We report the minimum direct gaps of 9 crystals of space group Cm, calculated at the mBJ level with VASP. Geometry relaxation had been carried out with r2SCAN before these calculations. The mean atomic mass is not a calculated result but follows from the formula.

```
crystal	minimum direct gap (eV)	mean atomic mass (u)
LaSc5Al2O12	5.05	30.5
La2SiGeO7	5.04	44.6
Al3InN4	3.22	31.5
MgZn3O4	3.12	35.6
WSnO5	3.09	54.6
Al4GaAs5	2.54	55.2
Y2GaIn3N6	2.15	56.3
ZrSnPb2S6	2.07	81.7
Al3GaSe6	1.75	62.4
```

Minimum direct gaps range from 1.75 eV for Al3GaSe6 to 5.05 eV for LaSc5Al2O12. A higher mean atomic mass mostly goes with a smaller minimum direct gap, though not in every case. An exception is La2SiGeO7, whose mean atomic mass of 44.6 u exceeds that of Al3InN4 (31.5 u), yet whose minimum direct gap (5.04 eV) is larger than that of Al3InN4 (3.22 eV).